The maximum gap near the Fermi level and change in volume per atom given here for 11 arsenic-doped crystals are calculated values, obtained with HSE06 in the unnamed code.

| crystal | crystal structure | defect | max. gap near the Fermi level (eV) | change in volume (%) |
|---|---|---|---|---|
| BiFeO3 | R3c | As-doped, cell of 40 atoms | 2.1 | 3.65 |
| In4CuAg3Te8 | P-4 | As-doped, cell of 32 atoms | 0.8 | -1.64 |
| BaYAgTe3 | Cmcm | As-doped, cell of 36 atoms | 1.3 | -0.84 |
| GaSb | zinc blende | As-doped, cell of 32 atoms | 0.3 | 1.16 |
| AlCuO2 | P6_3/mmc | As-doped, cell of 32 atoms | 2.4 | 4.24 |
| Ga2O3 | C2/m | As-doped, cell of 30 atoms | 3.0 | 2.55 |
| GaN | zinc blende | As-doped, cell of 32 atoms | 1.7 | 2.12 |
| ZnAlNO | Pca2_1 | As-doped, cell of 32 atoms | 2.6 | 5.21 |
| BaScCuSe3 | Cmcm | As-doped, cell of 36 atoms | 1.3 | -0.03 |
| ZnCd6Se3S4 | R3m | As-doped, cell of 42 atoms | 1.3 | 0.58 |
| In2O3 | R-3c | As-doped, cell of 30 atoms | 1.5 | -0.14 |

Values of maximum gap near the Fermi level extend from 0.3 eV, calculated for As-doped GaSb, up to 3.0 eV, calculated for As-doped Ga2O3. Crystals with a larger change in volume per atom tend to have a larger maximum gap near the Fermi level as well.

The tendency is not followed by As-doped GaSb and As-doped BaYAgTe3. Although the change in volume per atom of As-doped GaSb is larger (1.16 % against -0.84 %), its maximum gap near the Fermi level is smaller than that of As-doped BaYAgTe3 (0.3 eV against 1.3 eV). A further exception is formed by As-doped AlCuO2 and As-doped Ga2O3: As-doped AlCuO2 has the larger change in volume per atom of the two (4.24 % against 2.55 %), yet its maximum gap near the Fermi level is smaller than that of As-doped Ga2O3 (2.4 eV against 3.0 eV). For the 5 crystals that contain oxygen, the mean maximum gap near the Fermi level amounts to 2.3 eV. For all others it is 1.1 eV.